### Crystals that contain arsenic and their calculated mean nearest-neighbour distance and density

We consider 10 crystals that contain arsenic. Their mean nearest-neighbour distance and density, given in the table, are results of PBEsol calculations carried out in GPAW 26.7.0. It should be kept in mind that the mean atomic mass follows from the formula alone and is not a computed result. Whether each of these crystals can be made is not settled by calculations of this kind. Some of them exist only on paper.

```
crystal	structure	mean nearest-neighbour distance (Å)	density (g/cm³)	mean atomic mass (u)
TaNb3As2P2	Pmm2	2.5410	8.5	83.93
GaInBiAs	Pmm2	2.6137	6.5	117.11
NbAsO4	P-4m2	2.0110	5.9	38.64
SrMn2As2	P-3m1	2.5051	5.9	69.47
Ga2InSbAs2	Imm2	2.5424	5.5	87.64
In4As3P	P-4m2	2.6017	5.4	89.38
TlAsI4	Cmmm	2.9272	5.4	131.15
AlIn3Sb2As2	C2	2.5852	5.4	95.60
Cs2AuAsBr6	Fm-3m	2.8987	5.4	101.71
BeSiAs2	R3m	2.2663	4.1	46.74
```

Among these crystals, TaNb3As2P2 has the highest density and BeSiAs2 the lowest. No consistent connection between the density and the mean nearest-neighbour distance can be discerned in these data.